**Band gap and effective electron mass for a set of crystals that contain gallium**

Below are band gap and effective electron mass for 7 crystals that contain gallium, as obtained from calculations with PBE in Quantum ESPRESSO 7.5. Mean atomic masses are derived from the formulas, not from the calculations. Known tendency of PBE: band gaps below the measured ones. Some of these crystals exist only on paper, and calculations of this kind cannot show whether all of them can be made.

```
crystal     structure  band gap (eV)  mean atomic mass (u)  electron mass (mₑ)
Sc4Al2GaN7       I4mm            0.3                    29               0.243
VGaO4            Cmmm            0.4                    31               0.729
BaGaCuF6         P312            0.6                    43               0.588
Ga3AlN4          R-3m            1.1                    37               0.259
Ga7AsP6           R3m            1.2                    53               0.090
ScGa6InN8       P-42m            1.5                    43               0.178
GaPb3PO7       P6_3mc            2.6                    70               0.602
```

The largest band gap in the table belongs to GaPb3PO7 (2.6 eV), the smallest to Sc4Al2GaN7 (0.3 eV). Band gap and mean atomic mass tend to move together here. Crystals with a larger band gap mostly show a higher mean atomic mass. Compared with BaGaCuF6, Ga3AlN4 has a larger band gap (1.1 eV against 0.6 eV) but a lower mean atomic mass (37 u against 43 u), contrary to the tendency.